Calculated maximum shift of a host atom, defect formation energy and density of states near the Fermi level of point defects in crystals that contain zirconium

The table lists 10 point defects in crystals that contain zirconium with their maximum shift of a host atom, defect formation energy and density of states near the Fermi level, calculated with rVV10 in the unnamed code.

```
crystal     crystal structure                                             defect  max. shift of a host atom (Å)  defect formation energy (eV)  DOS within 0.4 eV of the Fermi level (states/eV per atom)
ZrTaSn2Se8               P2/m                  Zr interstitial, cell of 37 atoms                           0.44                        −2.905                                                      0.335
ZrMoSe4                 P-6m2                   O interstitial, cell of 25 atoms                           0.67                        −2.644                                                      0.170
Zr3Te2Se4                P3m1                   F interstitial, cell of 37 atoms                           0.47                        −2.387                                                      0.224
ZrPtTeS3                 P3m1                       Te vacancy, cell of 23 atoms                           0.13                         1.545                                                      0.386
ZrMoTe4                P2_1/m         Te vacancy (site 4 of 4), cell of 23 atoms                           0.20                         1.937                                                      0.506
ZrTe2               CdI2 type                       Te vacancy, cell of 26 atoms                           0.33                         2.476                                                      0.413
Zr3TiTe7Se               P3m1         Te vacancy (site 4 of 7), cell of 35 atoms                           0.31                         2.495                                                      0.579
Zr3PtTe4S4                 Pm  Pt-on-Zr antisite (site 1 of 3), cell of 24 atoms                           0.38                         3.111                                                      0.255
Zr2TiSe4S2               P3m1         Se vacancy (site 2 of 4), cell of 35 atoms                           0.07                         3.284                                                      0.461
ZrHfTe2Se2               P2/m                  Kr interstitial, cell of 25 atoms                           1.58                         3.430                                                      0.207
```

The maximum shift of a host atom and the density of states near the Fermi level tend to move in opposite directions. An exception is the Te vacancy in Zr3TiTe7Se: its maximum shift of a host atom is larger than that of the Te vacancy in ZrPtTeS3 (0.31 Å against 0.13 Å), yet its density of states near the Fermi level is higher (0.579 states/eV per atom against 0.386 states/eV per atom). The Te vacancy in Zr3TiTe7Se has the highest density of states near the Fermi level (0.579 states/eV per atom) and the O interstitial in ZrMoSe4 the lowest density of states near the Fermi level (0.170 states/eV per atom).